Here are 10 crystals that contain iron with their formation energy and net spin moment per atom. The values were calculated with PBE, using SIESTA 5.4.2. The mean atomic mass is not a result of the calculations. It follows directly from the formula.

| crystal | formation energy (eV/atom) | net moment per atom (μB) | mean atomic mass (u) |
|---|---|---|---|
| FePt3 (P4/mmm) | -0.2349 | 0.0 | 160 |
| BiFeO3 (R3m) | -1.2338 | 0.0 | 63 |
| FeCo2S4 (C2/m) | -0.4472 | 0.3 | 43 |
| InFeH2O4 (Pm) | -1.2837 | 0.6 | 30 |
| GaFe3C (Pm-3m) | -0.0402 | 0.8 | 50 |
| Cs2Fe2I3Cl3 (Cm) | -1.2489 | 0.8 | 86 |
| MnFe2Pd7Pt2 (Pmm2) | -0.2043 | 1.1 | 108 |
| FeNi2 (P-6m2) | -0.0099 | 1.3 | 58 |
| FeCo4 (I4/mmm) | 0.0141 | 1.8 | 58 |
| Fe3Pd (Cu3Au type) | 0.0549 | 2.1 | 68 |

On the whole, the net spin moment per atom goes up with the formation energy: where the formation energy is higher, the net spin moment per atom is mostly larger too. Compare FePt3 with Cs2Fe2I3Cl3: the formation energy is -0.2349 eV/atom for FePt3 and -1.2489 eV/atom for Cs2Fe2I3Cl3, so FePt3 has the higher formation energy. Even so, its net spin moment per atom of 0.0 μB is smaller than the 0.8 μB of Cs2Fe2I3Cl3. Another pair that does not fit is BiFeO3 and InFeH2O4. Although BiFeO3 has the higher formation energy, at -1.2338 eV/atom versus -1.2837 eV/atom, its net spin moment per atom is smaller: 0.0 μB against 0.6 μB for InFeH2O4.